**Electron affinity, band gap and ionisation energy of films that contain oxygen**

For 7 films that contain oxygen, electron affinity, band gap and ionisation energy were computed at the N12-SX level with VASP, as listed below. The calculations used structures previously relaxed with HSE06.

\begin{tabular}{lrrrrr}
\hline
crystal & crystal structure & film & electron affinity (eV) & band gap (eV) & ionisation energy (eV) \\
\hline
RbReO4(001) & I4\_1/a & 13.0 Å & 2.70 & 6.02 & 8.7 \\
LaTaO4(110) & Cmc2\_1 & 11.4 Å & 1.07 & 5.55 & 6.6 \\
Sc6TeO12(11-20) & R-3 & 9.2 Å & 1.52 & 4.66 & 6.2 \\
MgVO3(110) & Cmcm & 14.0 Å & 2.14 & 3.31 & 5.5 \\
AlCuO2(10-10) & P6\_3/mmc & 4.9 Å & 2.32 & 2.83 & 5.2 \\
LaZnPO(100) & P4/nmm & 6.0 Å & 2.61 & 1.35 & 4.0 \\
Mg4VO5(001) & I4/m & 6.4 Å & 1.25 & 1.34 & 2.6 \\
\hline
\end{tabular}

Every crystal holds the same rank in ionisation energy as in band gap. Of all entries, RbReO4(001) reaches the largest band gap (6.02 eV), while Mg4VO5(001) has the smallest (1.34 eV).